## Maximum gap near the Fermi level and change in volume per atom computed for a set of point defects in crystals that contain barium

Computed values of the maximum gap near the Fermi level and change in volume per atom are given for 11 point defects in crystals that contain barium. We used r2SCAN+D3(BJ) within the unnamed code.

| crystal | crystal structure | defect | max. gap near the Fermi level (eV) | change in volume (%) |
|---|---|---|---|---|
| BaZn2O3 | Immm | 25% In | 1.46 | 7.241 |
| BaHfN2 | P4/nmm | Ge-doped, cell of 32 atoms | 0.42 | 4.273 |
| BaAu2SnS4 | C222_1 | Bi-doped, cell of 32 atoms | 1.04 | 0.336 |
| BaO | NiAs type | Rb-doped, cell of 36 atoms | 3.05 | 0.313 |
| BaTe | CsCl type | Br-doped, cell of 32 atoms | 1.23 | -0.869 |
| Ba2ZrO4 | I4/mmm | Ta-doped, cell of 35 atoms | 3.43 | -0.933 |
| Ba3SrTa2O9 | P6_3/m | S-doped, cell of 30 atoms | 3.37 | 1.796 |
| ThBaBr6 | Pmma | Y-doped, cell of 32 atoms | 2.91 | -0.490 |
| Ba2LaTaO6 | R-3 | Mo-doped, cell of 40 atoms | 2.39 | -0.460 |
| BaGeB2O6 | R-3 | 12.5% Al | 4.73 | 2.168 |
| BaLaAlS4 | P2_1/m | Si-doped, cell of 28 atoms | 2.12 | -1.114 |

The change in volume per atom spans from -1.114 % for Si-doped BaLaAlS4 to 7.241 % for BaZn2O3 with 25% In. Knowing the change in volume per atom of a crystal here does not indicate its maximum gap near the Fermi level in any clear way.